This table collects calculated band gaps for 9 crystals of space group R-3m that contain iodine. The calculations were carried out in Quantum ESPRESSO 7.5 with PBE. The crystal structures had already been relaxed with PBEsol before these calculations were done. It should be said that the mean atomic mass is taken from the formula and is not an output of the calculations.

| crystal | mean atomic mass (u) | band gap (eV) |
|---|---|---|
| Cu2PI | 71 | 0.00 |
| RbNaI2O8 | 41 | 2.35 |
| Zn2PI | 72 | 0.00 |
| CsIF2 | 74 | 2.50 |
| Mn2PI | 67 | 0.00 |
| CsNaI2O8 | 45 | 2.44 |
| BaSrI2F2 | 86 | 2.27 |
| RbIF2 | 63 | 2.52 |
| Fe2PI | 67 | 0.00 |

Taking the 4 crystals that contain phosphorus on their own gives a mean band gap of 0.00 eV, while the rest of the table averages 2.42 eV. The band gap and the mean atomic mass do not appear to be related in any obvious way here.

These results do not show whether all of the crystals can be made in practice, and some of them have only been proposed on paper.